## Results for crystals of three elements: net spin moments per atom

Listed here are net spin moments per atom for 7 crystals of three elements. The values were obtained from calculations with HSEsol in VASP 6.6.1. The geometries used here were obtained from an earlier relaxation with PBE. The mean atomic mass is not a calculated result. It follows directly from the chemical formula.

| crystal | net moment per atom (μB) | mean atomic mass (u) |
|---|---|---|
| VWO5 (Cc) | 0.14 | 45 |
| FeCoF4 (Cmmm) | 0.17 | 32 |
| VPO4 (Cmcm) | 0.33 | 24 |
| ZnCr2Se4 (spinel) | 0.86 | 69 |
| GdScO3 (Pnma) | 1.40 | 50 |
| GdPtBi (half-Heusler) | 2.34 | 187 |
| CeH3O3 (P6_3/m) | 0.14 | 27 |

Where the mean atomic mass is higher, the net spin moment per atom is usually larger too. One exception is given by VWO5 and VPO4, with values of mean atomic mass of 45 u and 24 u and values of net spin moment per atom of 0.14 μB and 0.33 μB. Here the crystal with the higher mean atomic mass, VWO5, has the smaller net spin moment per atom.